**Results for crystals of space group R-3m: Young's modulus, Poisson's ratio, elastic constant C11 and mean nearest-neighbour distance**

For 8 crystals of space group R-3m, the Young's modulus, Poisson's ratio, elastic constant C11 and mean nearest-neighbour distance were calculated with PET-MAD-S 1.6 in UPET. The results are given in the following table.

```
crystal,Young's modulus (GPa),Poisson's ratio,C11 (GPa),mean nearest-neighbour distance (Å)
YAgS2,55,0.388,146.8,2.768
YIn4N5,252,0.265,334.1,2.342
ScTiN2,410,0.205,451.4,2.160
TiVGe2,163,0.252,190.6,2.510
ScHfN2,395,0.202,434.4,2.250
ScZrN2,378,0.202,416.1,2.271
MgSn3C4N8,62,0.340,85.6,1.528
Y2ScInN4,261,0.242,328.6,2.349
```

In general, crystals with a higher elastic constant C11 also have a higher Young's modulus, although the relation is not strict. One exception is YAgS2, compared with MgSn3C4N8. Although the elastic constant C11 of YAgS2 is higher (146.8 GPa against 85.6 GPa), its Young's modulus (55 GPa) is lower than that of MgSn3C4N8 (62 GPa). Going down the group for the one changing element, the Young's modulus varies without a consistent direction: ScTiN2 410 GPa, ScZrN2 378 GPa, ScHfN2 395 GPa. Averaged over the 4 crystals that contain scandium, the Young's modulus is 361 GPa. For the others, the average is 133 GPa.